Survey of crystals of space group R3 that contain sulfur: lattice parameter c and elastic constant C11

For 7 crystals of space group R3 that contain sulfur, the lattice parameter c and elastic constant C11 were calculated with Stillinger-Weber, using LAMMPS. The table collects the results.

| crystal | c (Å) | C11 (GPa) |
|---|---|---|
| Hg6Se5S | 20.9390 | 81.74 |
| Hg3SeS2 | 20.5546 | 93.76 |
| Cd6Se5S | 20.8320 | 100.32 |
| ZnCd5Se4S2 | 20.4839 | 103.05 |
| Cd6TeSeS4 | 20.7156 | 104.52 |
| Zn5CdSe4S2 | 19.6112 | 127.61 |
| Zn3TeS2 | 19.6065 | 156.50 |

The elastic constant C11 and the lattice parameter c tend to move in opposite directions: a higher elastic constant C11 usually comes with a smaller lattice parameter c. The tendency does not hold for Cd6Se5S and Hg3SeS2. The elastic constant C11 of Cd6Se5S is higher (100.32 GPa against 93.76 GPa), but its lattice parameter c is larger (20.8320 Å against 20.5546 Å). The largest lattice parameter c belongs to Hg6Se5S (20.9390 Å), the smallest lattice parameter c to Zn3TeS2 (19.6065 Å). Among the 3 crystals that contain zinc, the mean lattice parameter c is 19.9005 Å. The other crystals give a mean of 20.7603 Å. A calculated result does not mean that the crystal can be made. Some of these crystals are so far only on paper.